Defect formation energy and maximum shift of a host atom of point defects in crystals that contain nitrogen

PBE calculations in VASP give the defect formation energy and maximum shift of a host atom of the 9 point defects in crystals that contain nitrogen listed here.

```
crystal	crystal structure	defect	defect formation energy (eV)	max. shift of a host atom (Å)
Zr2HfN3	P-3m1	N vacancy (site 2 of 4), cell of 35 atoms	3.173	0.07
HfTi4C2N3	Cm	Ti vacancy (site 1 of 4), cell of 29 atoms	4.747	0.12
AlGa3In2N6	Pm	In-on-Ga antisite (site 1 of 3), cell of 24 atoms	1.304	0.15
Sc3AlIn2N6	P3m1	N vacancy (site 4 of 6), cell of 35 atoms	3.822	0.20
YSc2InN4	I-4m2	Sc vacancy (site 2 of 2), cell of 31 atoms	8.606	0.22
ScAlGa2N4	P-42m	Al vacancy, cell of 31 atoms	8.641	0.35
Al2Ga3InP3N3	P31m	P vacancy (next to 1 Al and 3 Ga), cell of 35 atoms	1.240	0.40
ZnSnN2	P-6m2	O interstitial, cell of 33 atoms	-0.231	0.57
InN	rock salt	C interstitial, cell of 33 atoms	3.640	0.64
```

The Al vacancy in ScAlGa2N4 has the highest defect formation energy, 8.641 eV, and the O interstitial in ZnSnN2 the lowest, -0.231 eV. Sorting by maximum shift of a host atom leaves the defect formation energy without any clear pattern. Averaged over the 3 crystals that contain scandium, the defect formation energy is 7.023 eV, against 2.312 eV for the others.

Defect energies are for neutral defects, with atoms exchanged with the pure elements.